For 17 crystals that contain copper, the density and formation energy were calculated with r2SCAN using VASP 6.6.1. The results are collected in the following table.

```
crystal       structure  density (g/cm³)  formation energy (eV/atom)
InCuTeS              Cc             5.53                       -0.48
Mg2ZnCuO4        P4/mmm             5.35                       -2.08
Al2CuAg            P3m1             6.21                        0.00
Al3Cu2Ru           Fmm2             6.29                       -0.22
InCuAu2Sn4         P2/m             9.31                       -0.04
Ba4ZnCu2HgO8     I4/mmm             6.21                       -1.93
Cu3AuSn4           Pmma             9.02                       -0.01
In4Cu5Sn             Cm             8.27                        0.08
CuGeSbSe            R3m             5.72                       -0.13
CuAsS              Pnma             4.90                       -0.25
Ti4Cu3O12          Im-3             4.85                       -2.32
Cu2SbBr            R-3m             7.01                       -0.06
In5Cu6Ag           P3m1             8.30                        0.21
ZnCu2GeTe4        I-42m             5.92                       -0.24
In2NiCu2Ag3         R3m             9.60                        0.03
ScAl8Cu4         I4/mmm             4.51                       -0.31
GaCuO2         P6_3/mmc             6.26                       -1.54
```

Among the entries, In5Cu6Ag has the highest formation energy, at 0.21 eV/atom, and Ti4Cu3O12 has the lowest formation energy, at -2.32 eV/atom. Ordering the crystals by density shows that the formation energy mostly follows. Those with a higher density usually have a higher formation energy. The trend does not hold for all pairs. The density of Ba4ZnCu2HgO8 is higher than that of CuAsS (6.21 g/cm³ against 4.90 g/cm³), but its formation energy is lower (-1.93 eV/atom against -0.25 eV/atom). GaCuO2 and CuGeSbSe also depart from the tendency. The density of GaCuO2 is higher (6.26 g/cm³ compared with 5.72 g/cm³), but its formation energy is lower, at -1.54 eV/atom against -0.13 eV/atom for CuGeSbSe. Although the density of CuAsS (4.90 g/cm³) is close to that of Ti4Cu3O12 (4.85 g/cm³), the two differ clearly in formation energy, with -0.25 eV/atom against -2.32 eV/atom.